Maximum atomic spin moments for crystals that contain barium

The table below lists the maximum atomic spin moments of 16 crystals that contain barium, calculated at the r2SCAN level with VASP 6.6.1. Structural relaxation was carried out separately, with PBE+U, prior to these calculations. The mean atomic mass is derived from the formula, not from the calculations.

| crystal | structure | max. spin moment of an atom (μB) | mean atomic mass (u) |
|---|---|---|---|
| Ba5LiV4O15 | P1 | 0.95 | 45.5 |
| Ba2MnF6 | Cmce | 4.60 | 49.3 |
| Ba4Co3F14 | P-62m | 2.73 | 47.2 |
| Ba2VRuO6 | Fmmm | 1.19 | 52.3 |
| Ba2LaMn3O7 | Pmmm | 4.20 | 53.1 |
| BaSr4Mn5O15 | R-3m | 2.92 | 40.1 |
| BaFeF5 | P2_12_12_1 | 4.26 | 41.2 |
| Ba2SrCr2O6 | I4/mmm | 2.83 | 51.1 |
| BaLiFeF6 | P-31c | 4.29 | 34.9 |
| Ba2MnFeO5 | Fmmm | 3.86 | 51.7 |
| Ba3Co2MoO9 | P6_3/mmc | 0.00 | 51.3 |
| Ba2VSi2O8 | P4bm | 1.02 | 39.2 |
| Ba3InCoO6 | R-3c | 0.00 | 62.0 |
| Ba3CrPdO6 | C2/c | 3.59 | 60.6 |
| Ba3MnRu2O9 | P6_3/mmc | 4.33 | 54.2 |
| BaCaMnF6 | Aea2 | 4.61 | 38.5 |

The mean atomic mass hardly differs between Ba2SrCr2O6 and Ba3Co2MoO9 (51.1 u, 51.3 u), whereas the maximum atomic spin moment does (2.83 μB, 0.00 μB). In this table there is no clear relationship between mean atomic mass and maximum atomic spin moment. For the 3 entries that contain cobalt, the mean maximum atomic spin moment is 0.91 μB. The remaining entries have a mean of 3.28 μB.